**Computed values of density of states near the Fermi level, work function and mean nearest-neighbour distance for films with (100) faces**

For 13 films with (100) faces, the density of states near the Fermi level, work function and mean nearest-neighbour distance were calculated with PBEsol, using VASP. The results are given in the table below.

| crystal | crystal structure | film | DOS within 0.2 eV of the Fermi level (states/eV per atom) | work function (eV) | mean nearest-neighbour distance (Å) |
|---|---|---|---|---|---|
| Au4IN(100) | I-4m2 | 14.4 Å | 0.173 | 4.382 | 2.188 |
| Cu2AgSn(100) | Pmn2_1 | 8.9 Å | 0.298 | 4.586 | 2.651 |
| LaAgSb2(100) | P4/nmm | 4.4 Å | 0.412 | 4.290 | 2.900 |
| LiLaBi2(100) | P4/nmm | 9.1 Å | 0.446 | 3.764 | 2.925 |
| IrWO4(100) | Cmmm | 13.1 Å | 0.493 | 5.669 | 1.945 |
| MnAlGe(100) | P4/nmm | 7.7 Å | 0.672 | 4.627 | 2.474 |
| NbS2(100) | rutile | 12.0 Å | 0.729 | 5.490 | 2.367 |
| Ti3TaAl6Ni2(100) | P2/m | 13.5 Å | 0.781 | 4.802 | 2.545 |
| ZrTaIr2Si2(100) | Pmn2_1 | 5.8 Å | 0.865 | 4.627 | 2.466 |
| CoCu(100) | C2/m | 8.1 Å | 0.964 | 4.981 | 2.394 |
| TiPt(100) | Pmma | 13.7 Å | 0.978 | 4.163 | 2.658 |
| AlCo2Pt(100) | I4/mmm | 9.1 Å | 1.189 | 4.776 | 2.502 |
| Ni2Ir3(100) | C2/m | 7.5 Å | 1.591 | 5.466 | 2.525 |

The table shows a tendency for the work function to be smaller in crystals whose mean nearest-neighbour distance is larger. One exception concerns Ni2Ir3(100) and Au4IN(100). The mean nearest-neighbour distance is larger for Ni2Ir3(100) (2.525 Å) than for Au4IN(100) (2.188 Å), while the work function of Ni2Ir3(100), at 5.466 eV, is larger than that of Au4IN(100), at 4.382 eV.